### Calculated volume per atom and density for crystals of space group P4/mmm that contain boron

Below are the volume per atom and density of 9 crystals of space group P4/mmm that contain boron. All values were calculated with PBE using VASP 6.6.1.

| crystal | volume per atom (Å³) | density (g/cm³) |
|---|---|---|
| TiB4 | 8.5 | 3.5 |
| TlBTe2 | 27.0 | 7.2 |
| PdB | 10.7 | 9.1 |
| B3Sb2P | 21.8 | 3.9 |
| Li2TlB | 17.8 | 5.3 |
| SrPtB4 | 14.4 | 6.3 |
| Al3BSb2 | 21.8 | 4.3 |
| Y2ZnB4 | 13.6 | 5.0 |
| Al4B3Sb | 15.1 | 3.6 |

Across these crystals, the volume per atom does not follow the density in any obvious direction. For reference, we obtain density by dividing the mean atomic mass (in u) by the volume per atom (in Å³) and multiplying by 1.6605, which gives g/cm³. TlBTe2 comes out on top for volume per atom with 27.0 Å³, while TiB4 sits at the bottom with 8.5 Å³.

As is usual for PBE, expect slightly larger volumes than measured and therefore slightly lower densities.